# Computed band gaps, crystals of space group P1

Entries: 8 crystals of space group P1. Columns: band gaps, as calculated with optB88-vdW in CP2K. Geometries come from an earlier relaxation with PBEsol. The mean atomic mass is not a calculated result. It follows from the formula.

```
crystal	band gap (eV)	mean atomic mass (u)
ZnHg4Te5	0.0	150.57
Zn2CdHg7Te10	0.0	146.17
Zn2Cd3Hg5Te10	0.0	137.35
ZnCd3HgTe5	0.4	124.12
ZrHf3O8	4.2	62.89
ZrHf2TiO8	2.9	52.01
MgAg2SiS4	1.2	49.55
Mg4SiGe2SnN8	2.8	31.33
```

Where the band gap is larger, the mean atomic mass is lower in most cases. Not every pair follows this. For ZrHf3O8 the band gap is 4.2 eV, for MgAg2SiS4 it is 1.2 eV, yet the mean atomic mass of ZrHf3O8, at 62.89 u, is higher than the 49.55 u of MgAg2SiS4. Averaged over the 4 crystals that contain tellurium, the band gap is 0.1 eV, against 2.8 eV for the remaining ones.